**On the lattice parameter b, density and mean nearest-neighbour distance of crystals of space group P2/m that contain tin**

Calculations with PET-OMAD-S in UPET provide the lattice parameter b, density and mean nearest-neighbour distance of 9 crystals of space group P2/m that contain tin, which are set out in the table below.

| crystal | b (Å) | density (g/cm³) | mean nearest-neighbour distance (Å) |
|---|---|---|---|
| Si3SnO8 | 2.82 | 5.165 | 1.81 |
| PtSnO4 | 3.21 | 9.104 | 2.01 |
| Ca4SnPbO8 | 3.32 | 5.479 | 2.19 |
| PtSnSe4 | 3.88 | 7.377 | 2.55 |
| Si5Sn | 3.96 | 3.259 | 2.39 |
| Ag3RhSn4 | 4.16 | 8.743 | 2.72 |
| Ag3PdSn4 | 4.23 | 8.646 | 2.75 |
| CuAu3Sn4 | 4.28 | 10.925 | 2.73 |
| SnPbTeSe | 4.38 | 7.422 | 3.06 |

Within this set, SnPbTeSe has the largest lattice parameter b, at 4.38 Å, whereas Si3SnO8 has the smallest lattice parameter b, at 2.82 Å. There is a general tendency for the lattice parameter b to increase along with the mean nearest-neighbour distance: a larger mean nearest-neighbour distance usually goes together with a larger lattice parameter b. The comparison between PtSnSe4 and Si5Sn does not fit this picture. The mean nearest-neighbour distance of PtSnSe4 is 2.55 Å, larger than the 2.39 Å of Si5Sn, but the lattice parameter b of PtSnSe4 is smaller, at 3.88 Å compared with 3.96 Å.